The table lists formation energy, bulk modulus and density for 9 crystals of space group R-3m, calculated with PBEsol in the unnamed code.

```
crystal      formation energy (eV/atom)  bulk modulus (GPa)  density (g/cm³)
Nb2W3                            -0.067                 262           14.998
ZnCdO2                           -1.178                 164            7.750
LaLu3Zr4O14                      -3.487                 176            7.290
InCu3O2                          -0.420                  58            6.069
CaZnO2                           -2.152                 144            4.982
Mg3Zn2O5                         -2.206                 168            4.962
SrNiF6                           -2.447                  59            4.471
Mg4AlIn3                         -0.052                  48            4.408
Mg3ZnC4N8                        -0.503                 107            2.879
```

A higher bulk modulus generally goes with a higher density, though not in every case. Mg3Zn2O5 and InCu3O2 break the pattern. Bulk modulus: 168 GPa for Mg3Zn2O5, 58 GPa for InCu3O2. Density: 4.962 g/cm³ for Mg3Zn2O5, 6.069 g/cm³ for InCu3O2, so the density of Mg3Zn2O5 is lower. Nb2W3 has the highest bulk modulus, 262 GPa. Mg4AlIn3 has the lowest, 48 GPa.